Computed volume per atom, transverse speed of sound and Poisson's ratio across crystals that contain zirconium

The table lists volume per atom, transverse speed of sound and Poisson's ratio for 19 crystals that contain zirconium. All values were calculated with PET-OMat-S in UPET.

```
crystal	volume per atom (Å³)	transverse speed of sound (km/s)	Poisson's ratio
ZrTa (Cmmm)	20.2	1.13	0.44
Zr4Si3Ge (P2/m)	18.6	2.29	0.37
ZrHfAl2Fe2 (P-62m)	15.6	2.38	0.35
ZrAlC2 (R-3m)	11.5	3.59	0.33
ZrHf5N8 (R-3m)	13.4	2.85	0.33
Zr2Nb3N5 (I4/mmm)	11.5	3.64	0.33
Zr3HfCu2 (P2/m)	19.2	2.30	0.32
ZrHfSn (P-62m)	22.8	2.31	0.30
BaZrPI (R3m)	29.6	1.96	0.28
Zr2PC (P-3m1)	15.7	3.74	0.28
Zr2AsN (P4/mmm)	16.6	3.56	0.27
Zr2TaNbC2N2 (Pc)	11.8	4.06	0.26
Zr2Ti2CN3 (R3m)	11.1	4.84	0.25
Zr3HfCN3 (R3m)	12.3	4.07	0.25
ZrTiCr2N4 (P4/mmm)	10.1	4.43	0.24
ZrV2C3 (I4/mmm)	10.5	5.07	0.23
K2ZrWO6 (P4/mmm)	13.8	4.18	0.23
Zr3HfAl4N8 (P-3m1)	10.6	4.77	0.23
ScZrN2 (Pmmn)	11.8	5.12	0.21
```

- Compare the two ends. ZrTa shows the highest Poisson's ratio, 0.44. ScZrN2 shows the lowest Poisson's ratio, 0.21.
- As a rule, a higher Poisson's ratio goes with a lower transverse speed of sound. Some crystals may not follow it.
- Not every crystal fits. ZrAlC2 has a higher Poisson's ratio than BaZrPI (0.33 against 0.28), but a higher transverse speed of sound (3.59 km/s against 1.96 km/s).